Below are 13 arsenic-doped crystals with their distance to the site's neighbours and substitution energy. We computed them with PBEsol, using the unnamed plane-wave code.

```
crystal      crystal structure                             defect  mean distance to neighbours (Å)  substitution energy (eV)
BaTiO3                    Amm2         As-doped, cell of 40 atoms                             2.36                       8.3
CdCu2SnSe4               I-42m         As-doped, cell of 32 atoms                             2.46                       1.0
Mg2Zn2HgSe5              I-4m2         As-doped, cell of 50 atoms                             2.54                       2.9
GaIn2Sb3                  Imm2         As-doped, cell of 30 atoms                             2.60                      -0.1
GaInP2                      Cm         As-doped, cell of 36 atoms                             2.45                       0.2
MgCd5S6                   P3m1         As-doped, cell of 36 atoms                             2.57                       2.4
Si6GeC5                     Cm         As-doped, cell of 48 atoms                             2.28                      -0.1
ZnHgS2                    P3m1         As-doped, cell of 36 atoms                             2.48                       1.6
ZnS                        R3m         As-doped, cell of 30 atoms                             2.38                       2.6
Ta3S5                       P1         As-doped, cell of 32 atoms                             2.58                       2.1
GeSb2Se4                     –  As-doped, sheet, cell of 28 atoms                             2.55                       1.1
BaSi2                   P4_332         As-doped, cell of 24 atoms                             2.56                      -0.2
Pt2SiGe                 P2_1/m         As-doped, cell of 32 atoms                             2.70                       1.2
```

In this set, the distance to the site's neighbours does not follow the substitution energy in any clear way. As-doped Pt2SiGe has the largest distance to the site's neighbours, at 2.70 Å. As-doped Si6GeC5 has the smallest distance to the site's neighbours, at 2.28 Å. Defect energies are for neutral defects, with atoms exchanged with the pure elements.